We look at the maximum zone-centre phonon frequency without LO shift, density and formation energy of 9 crystals of space group P4/mmm that contain carbon. The numbers are calculated, not measured. The method is PBE, and the program is SIESTA.

```
crystal    max. phonon at Γ, no LO shift (cm⁻¹)  density (g/cm³)  formation energy (eV/atom)
Na4Cd2CS2                                 310.0              3.4                       −0.12
Mg4GeC                                    391.6              2.8                        0.12
HfTaC2                                    634.4             13.5                       −0.86
HfNbC2                                    618.0             10.3                       −0.82
HfTiC2                                    644.9              9.0                       −0.91
Hf2CN                                     538.0             13.0                       −1.53
ZrTaCN                                    594.0             10.5                       −1.14
ZrNbCN                                    572.9              7.4                       −1.16
Na4Mg2CS2                                 383.2              1.9                       −0.21
```

- Crystals with a higher density mostly have a higher maximum zone-centre phonon frequency without LO shift as well. This is a tendency, not a strict rule.
- Compare Hf2CN with HfTiC2. The density of Hf2CN is higher, 13.0 g/cm³ against 9.0 g/cm³. But the maximum zone-centre phonon frequency without LO shift of Hf2CN is lower, 538.0 cm⁻¹ against 644.9 cm⁻¹.
- HfTiC2 has the highest maximum zone-centre phonon frequency without LO shift here, 644.9 cm⁻¹. Na4Cd2CS2 has the lowest, 310.0 cm⁻¹.